### Table of mean nearest-neighbour distance and minimum direct gap for crystals that contain gallium

The following table reports calculated mean nearest-neighbour distance and minimum direct gap for 11 crystals that contain gallium. The calculations were made with PBEsol+D3(BJ), and SIESTA 5.4.2 was used throughout. The values of mean atomic mass are taken from the formula of each crystal and were not calculated.

| crystal | structure | mean atomic mass (u) | mean nearest-neighbour distance (Å) | minimum direct gap (eV) |
|---|---|---|---|---|
| Ga2In2TeSe3 | Pm | 91.7 | 2.53 | 0.23 |
| AlGaIn4As5P | Cm | 80.1 | 2.51 | 0.34 |
| AlGa2SbAs2 | I-4m2 | 73.0 | 2.49 | 0.42 |
| Ga4Sb2AsP | Pm | 78.5 | 2.45 | 0.26 |
| Ga4SbAsP2 | Cm | 67.2 | 2.39 | 0.20 |
| Ga5As2P3 | I-4m2 | 59.1 | 2.38 | 1.29 |
| Al2GaP3 | Imm2 | 36.1 | 2.35 | 1.75 |
| GaCuTeS | R3m | 73.2 | 2.34 | 0.70 |
| GaCuS2 | I-42d | 49.3 | 2.26 | 1.20 |
| LuGaO3 | P6_3/mmc | 58.5 | 1.98 | 2.71 |
| AlGa2InO6 | Cm | 37.7 | 1.86 | 2.27 |

The largest minimum direct gap in the table belongs to LuGaO3 (2.71 eV). The smallest is that of Ga4SbAsP2 (0.20 eV). Taken as a whole, the table shows a smaller minimum direct gap for crystals whose mean nearest-neighbour distance is larger. The tendency does not hold for AlGaIn4As5P and Ga4SbAsP2. With a mean nearest-neighbour distance of 2.51 Å, AlGaIn4As5P lies above Ga4SbAsP2 at 2.39 Å, yet the minimum direct gap of AlGaIn4As5P is larger, with 0.34 eV against 0.20 eV. The mean minimum direct gap is 0.29 eV for the 3 crystals that contain antimony, as against 1.31 eV for the rest of the table.